# Data brief: mean nearest-neighbour distance and surface energy of films that contain nickel

Below are mean nearest-neighbour distance and surface energy of 11 films that contain nickel. None of the values is measured. They were computed in UPET with PET-OMat-S.

```
crystal          crystal structure    film  mean nearest-neighbour distance (Å)  surface energy (J/m²)
NiBi(10-10)              NiAs type   3.6 Å                                 2.63                    0.6
In2Ni(101)                  I4/mcm  10.5 Å                                 2.64                    0.6
In3Ni2(0001)                 P-3m1  16.1 Å                                 2.65                    0.9
AlGaNiPd(110)                 P4mm   4.2 Å                                 2.50                    1.2
ZnNiCuPt(110)                 Pmm2   8.7 Å                                 2.57                    1.3
Ni2PtSi4(11-20)               R-3m   9.2 Å                                 2.30                    1.4
ZrNi4As2(001)             P4_2/mnm   3.7 Å                                 2.42                    1.4
Ni2SiGe(100)                Pmn2_1   6.7 Å                                 2.29                    1.5
FeNiSi2(100)                  P2_1   4.5 Å                                 2.29                    1.5
Al2CoNi(110)                P4/mmm   6.1 Å                                 2.44                    1.8
HfNi2Sb(10-10)            P6_3/mmc  11.0 Å                                 2.50                    1.9
```

The mean nearest-neighbour distance and the surface energy tend to move in opposite directions. Crystals with a larger mean nearest-neighbour distance mostly have a lower surface energy. The trend fails for HfNi2Sb(10-10) and Ni2PtSi4(11-20). By mean nearest-neighbour distance, HfNi2Sb(10-10) is ahead: 2.50 Å against 2.30 Å. By surface energy, the result is higher for HfNi2Sb(10-10): 1.9 J/m² against 1.4 J/m².